### Calculated Drude plasma energy, phonon-limited resistivity at 300 K and density of states near the Fermi level of crystals that contain titanium

Below are 8 crystals that contain titanium. Their Drude plasma energy, phonon-limited resistivity at 300 K and density of states near the Fermi level were calculated using PBEsol as implemented in the unnamed code.

| crystal | Drude plasma energy (eV) | resistivity from phonons at 300 K (μΩ cm) | DOS within 0.2 eV of the Fermi level (states/eV per atom) |
|---|---|---|---|
| ZrTi2N3 (P-3m1) | 7.088 | 16 | 0.4 |
| YTiSn (P4/nmm) | 2.426 | 61 | 1.1 |
| TiSiGe (Fdd2) | 4.995 | 13 | 0.4 |
| ZrTi2C3 (Immm) | 3.304 | 17 | 0.2 |
| TiCu4Ir (F-43m) | 3.214 | 43 | 0.8 |
| TiTaSi4 (Amm2) | 4.149 | 31 | 0.4 |
| ZrHf2TiN2 (Amm2) | 3.817 | 27 | 0.4 |
| ZrTiN2 (R3m) | 4.238 | 27 | 0.4 |

ZrTi2N3 has the highest Drude plasma energy in the table (7.088 eV), and YTiSn the lowest Drude plasma energy (2.426 eV). Crystals with a higher phonon-limited resistivity at 300 K tend to have a lower Drude plasma energy. Compare TiTaSi4 and ZrTi2C3: 31 μΩ cm against 17 μΩ cm for the phonon-limited resistivity at 300 K, but 4.149 eV against 3.304 eV for the Drude plasma energy, so the Drude plasma energy of TiTaSi4 is higher despite its higher phonon-limited resistivity at 300 K. Averaged over the 3 crystals that contain nitrogen, the Drude plasma energy is 5.048 eV. For the others it is 3.618 eV.